We calculated density and minimum optical phonon frequency for 12 crystals that contain lead. All values come from PBE calculations carried out in the unnamed plane-wave code.

```
crystal     structure  density (g/cm³)  min. optical phonon at Γ (cm⁻¹)
YScPb          I4/mmm            6.861                            56.82
ZnCdPbO4         Pmma            7.540                            47.90
K2SiPbTe4        C2/m            4.987                            34.39
SnPbTeS           R3m            6.707                            28.73
MgPbSe2          P3m1            4.898                            25.06
HgPbS2          P-4m2            6.228                            23.57
SrPb2Cl6       I4/mmm            3.816                           -55.27
Ba2PbBiS6        C2/m            5.113                           -62.56
ZnPb2TeSe2       Immm            7.604                           -74.30
Cs2NaPb3I9      P-3m1            4.367                           -75.70
NbSnPb2O6      P4/mmm            8.485                          -118.93
PbC3O8           Cmmm            4.950                          -615.71
```

In minimum optical phonon frequency, the table spans from PbC3O8, at -615.71 cm⁻¹, up to YScPb, at 56.82 cm⁻¹. Knowing the minimum optical phonon frequency of a crystal in this set says little about its density. Separating the table into crystals that contain oxygen and those that do not gives mean minimum optical phonon frequencies of -228.91 cm⁻¹ for the 3 in the first group and -11.03 cm⁻¹ for the rest. Imaginary phonon frequencies are written as negative numbers in the following table, and any structure with such a frequency is not stable in the form considered.